For each of 7 films that contain zirconium, the file records the work function, density of states near the Fermi level and surface energy as calculated with PBE using Quantum ESPRESSO 7.5.

| crystal | crystal structure | film | work function (eV) | DOS within 0.2 eV of the Fermi level (states/eV per atom) | surface energy (J/m²) |
|---|---|---|---|---|---|
| Zr2CN(010) | C2/m | 4.9 Å | 3.183 | 0.4 | 3.08 |
| ZrTaCN(11-20) | R3m | 4.8 Å | 3.648 | 0.5 | 2.90 |
| Zr4CN3(11-20) | R-3m | 6.5 Å | 3.088 | 0.5 | 2.76 |
| ZrIr3(111) | Cu3Au type | 4.6 Å | 4.375 | 0.8 | 2.24 |
| ZrCoP2(100) | P4/nmm | 5.4 Å | 4.355 | 0.8 | 1.64 |
| ZrTiN(100) | Pmn2_1 | 7.9 Å | 3.081 | 0.9 | 2.24 |
| ZrMoSi(110) | Fmmm | 6.6 Å | 3.801 | 1.1 | 2.24 |

At 3.08 J/m², the surface energy of Zr2CN(010) is the highest in the table, whereas that of ZrCoP2(100), at 1.64 J/m², is the lowest. On the whole, surface energy and density of states near the Fermi level move in opposite directions: where the surface energy is higher, the density of states near the Fermi level tends to be lower. One counter-example is ZrMoSi(110), whose surface energy of 2.24 J/m² is higher than the 1.64 J/m² of ZrCoP2(100). Even so, its density of states near the Fermi level is higher, at 1.1 states/eV per atom compared with 0.8 states/eV per atom. Averaged over the 3 entries that contain carbon, the surface energy is 2.91 J/m², compared with 2.09 J/m² for the rest.